## Computed density and mean nearest-neighbour distance across crystals of space group P4/mmm

This table gives the density and mean nearest-neighbour distance of 9 crystals of space group P4/mmm as calculated with PET-OMat-S+D3(BJ) in UPET. Unlike the other columns, the mean atomic mass needs no calculation. It is fixed by the chemical formula.

| crystal | mean atomic mass (u) | density (g/cm³) | mean nearest-neighbour distance (Å) |
|---|---|---|---|
| BaSrHf2O6 | 68 | 7.892 | 2.2355 |
| Ba2InBiO6 | 69 | 7.381 | 2.2949 |
| CaTi2PbO6 | 44 | 6.130 | 2.0994 |
| CaZrAl2O6 | 28 | 4.769 | 1.9719 |
| Sc5GaN6 | 32 | 4.758 | 2.1895 |
| CsNaPb2I6 | 133 | 4.359 | 3.4136 |
| CsNaPb2Br6 | 105 | 4.114 | 3.2151 |
| Rb2ScAgBr6 | 80 | 4.099 | 2.8770 |
| CsNaPb2Cl6 | 78 | 3.513 | 3.0768 |

The mean nearest-neighbour distance spans from 1.9719 Å for CaZrAl2O6 to 3.4136 Å for CsNaPb2I6. As a rule, where the mean atomic mass is higher, the mean nearest-neighbour distance is larger too. Compare CaTi2PbO6 with Sc5GaN6: although CaTi2PbO6 has the higher mean atomic mass, 44 u as opposed to 32 u, its mean nearest-neighbour distance (2.0994 Å) is smaller than that of Sc5GaN6 (2.1895 Å). For CsNaPb2Cl6 3.0768 Å, CsNaPb2Br6 3.2151 Å, CsNaPb2I6 3.4136 Å, each step down the group brings an increase in mean nearest-neighbour distance.